Listed are 6 point defects in crystals that contain fluorine with their maximum atomic spin moment and maximum gap near the Fermi level, all computed at the PBEsol level in FLEUR MaX-R8.1. Geometries come from a prior relaxation with PBE.

| crystal | crystal structure | defect | max. spin moment of an atom (μB) | max. gap near the Fermi level (eV) |
|---|---|---|---|---|
| CaClF | Pmmn | 25% Se, +1.2% biaxial strain in the (100) plane | 0.6 | 3.76 |
| MgF2 | P4_2/mnm | Mg vacancy, +1.5% biaxial strain in the (001) plane, cell of 23 atoms | 0.4 | 6.99 |
| MgZnF4 | Cmmm | Mg vacancy, −2% biaxial strain in the (001) plane, cell of 23 atoms | 0.2 | 5.02 |
| PbF2 | fluorite | Ag-doped, cell of 24 atoms | 0.2 | 4.26 |
| CdF2 | fluorite | Cd vacancy, cell of 23 atoms | 0.1 | 3.22 |
| RbF | rock salt | F vacancy, cell of 31 atoms | 0.0 | 4.49 |

The maximum gap near the Fermi level is largest for the Mg vacancy in MgF2 and smallest for the Cd vacancy in CdF2, at 6.99 eV and 3.22 eV. The maximum atomic spin moment and the maximum gap near the Fermi level show no clear relation in this table.